## C-axis product of resistivity and mean free path, basal-plane Drude plasma energy and Debye temperature across crystals that contain copper

Values for c-axis product of resistivity and mean free path, basal-plane Drude plasma energy and Debye temperature of 14 crystals that contain copper come from PBEsol calculations run in VASP.

| crystal | structure | c-axis product of resistivity and mean free path (×10⁻¹⁶ Ω m²) | basal-plane Drude plasma energy (eV) | elastic Debye temperature (K) |
|---|---|---|---|---|
| MgCu2 | P6/mmm | 7.271 | 8.711 | 360 |
| InCuAu2 | I4/mmm | 7.873 | 8.708 | 155 |
| CuAgGe2 | P-3m1 | 12.644 | 8.223 | 248 |
| Cu2SnBi | P-6m2 | 11.597 | 7.980 | 233 |
| AlCuAg | P3m1 | 9.133 | 7.406 | 313 |
| AlCuAg2 | P3m1 | 12.227 | 7.283 | 287 |
| CuRh | P4/mmm | 5.538 | 7.242 | 351 |
| CuAg2Sn | I-4m2 | 15.672 | 7.049 | 207 |
| Co2CuAg | P-6m2 | 11.692 | 6.676 | 374 |
| AlCuPt2 | P3m1 | 31.278 | 6.426 | 323 |
| CuIr | P-3m1 | 7.826 | 6.414 | 365 |
| Ti2CuRu | P4/mmm | 7.863 | 4.191 | 406 |
| TiAl2Cu | P4/mmm | 9.736 | 4.182 | 557 |
| Al4CuMo | I4/mmm | 18.193 | 4.101 | 522 |

- The highest Debye temperature belongs to TiAl2Cu (557 K) and the lowest to InCuAu2 (155 K).
- Crystals with a higher basal-plane Drude plasma energy mostly have a lower Debye temperature.
- An exception: MgCu2 has a higher basal-plane Drude plasma energy than CuAg2Sn (8.711 eV, 7.049 eV), and still its Debye temperature is higher (360 K, 207 K).
- Split the table: the 5 crystals that contain aluminium average 400 K in Debye temperature, the others 300 K.